Calculations with PBE, run in SIESTA, provide the densities of states near the Fermi level of the 8 crystals that contain lanthanum in the table below. Before these calculations, the crystal structures were relaxed with PBEsol. The calculations do not produce the mean atomic mass. It follows from the formula.

| crystal | structure | DOS within 0.2 eV of the Fermi level (states/eV per atom) | mean atomic mass (u) |
|---|---|---|---|
| LaScTi2O6 | Cm | 0.368 | 38 |
| LaYAl6 | P-6m2 | 0.333 | 49 |
| La2HfMnO6 | P4/mmm | 0.392 | 61 |
| LaMn2Si2 | I4/mmm | 0.582 | 61 |
| La2VPtO6 | P4/mmm | 0.449 | 62 |
| La3Sn7 | Cmmm | 0.505 | 125 |
| La3Ag | P6_3/mmc | 1.266 | 131 |
| La3Au | P6_3/mmc | 1.222 | 153 |

The lowest density of states near the Fermi level belongs to LaYAl6 (0.333 states/eV per atom), the highest density of states near the Fermi level to La3Ag (1.266 states/eV per atom). When we move to crystals whose mean atomic mass is higher, the density of states near the Fermi level mostly becomes higher too. The tendency does not hold for La2VPtO6 and LaMn2Si2. Although La2VPtO6 has a higher mean atomic mass (62 u against 61 u), its density of states near the Fermi level is lower than that of LaMn2Si2 (0.449 states/eV per atom against 0.582 states/eV per atom). The mean density of states near the Fermi level is 0.403 states/eV per atom among the 3 crystals that contain oxygen, compared with 0.782 states/eV per atom among the others.